The table below lists 10 crystals that contain indium with their maximum zone-centre phonon frequency without LO shift and density. All of these values come from MACE-MPA-0 calculations run in MACE 0.3.16.

```
crystal     structure  max. phonon at Γ, no LO shift (cm⁻¹)  density (g/cm³)
Cs2InAuBr6     I4/mmm                                 208.3              4.5
In2CdSiO6      P4/mmm                                 952.1              6.3
Cs2InAuI6      Pmn2_1                                 174.5              4.8
Cr2InAgO8         I-4                                 793.2              5.1
AlGaIn2As4       Pmm2                                 317.7              4.9
YGaInN3          P3m1                                 515.9              7.0
Ga3In4BN8          Pm                                 903.2              6.4
GaInAsP          P3m1                                 299.1              4.8
Y4ScInN6        P-6m2                                 542.6              5.1
Al2GaInSb4         Pm                                 287.9              4.8
```

Of all the crystals here, YGaInN3 has the highest density, at 7.0 g/cm³, and Cs2InAuBr6 has the lowest, at 4.5 g/cm³. If you sort by maximum zone-centre phonon frequency without LO shift, the density tends to climb along with it. It is a tendency, not a strict rule. Not every pair fits. For In2CdSiO6 the maximum zone-centre phonon frequency without LO shift is 952.1 cm⁻¹ and for YGaInN3 it is 515.9 cm⁻¹, so In2CdSiO6 is ahead there. Its density, however, is lower: 6.3 g/cm³ for In2CdSiO6, 7.0 g/cm³ for YGaInN3. If we split the table, the 3 crystals that contain nitrogen average 6.2 g/cm³ in density, and the others average 5.0 g/cm³.